**Volume per atom and density for a set of crystals that contain indium**

For 7 crystals that contain indium, the volume per atom and density given below were obtained from revPBE+D3(BJ) calculations carried out in CP2K. The mean atomic mass listed in the table is obtained from the formula and does not depend on the calculations.

```
crystal     structure  volume per atom (Å³)  density (g/cm³)  mean atomic mass (u)
Ga4InN5         I-4m2                  12.3             6.25                    46
AlInO3            R3c                  10.2             6.15                    38
LiInO          P4/mmm                  13.2             5.76                    46
Ga4InSb5        I-4m2                  29.7             5.60                   100
In4SbAs2P          Cm                  29.0             5.46                    95
Ga4InP5         I-4m2                  20.9             4.35                    55
Cs2LiInBr6     P4/mmm                  34.2             4.21                    87
```

A larger volume per atom is, for most entries, accompanied by a lower density. One exception concerns Ga4InSb5 and Ga4InP5. The volume per atom is larger for Ga4InSb5 (29.7 Å³) than for Ga4InP5 (20.9 Å³), whereas the density is higher for Ga4InSb5 (5.60 g/cm³) than for Ga4InP5 (4.35 g/cm³). The mean atomic mass is 100 u for Ga4InSb5 and 55 u for Ga4InP5. This difference is sufficient to make Ga4InSb5 the denser crystal even though its volume per atom is larger, as density is the ratio of the two quantities. With 6.25 g/cm³, Ga4InN5 has the highest density of all entries, whereas the density of Cs2LiInBr6, 4.21 g/cm³, is the lowest.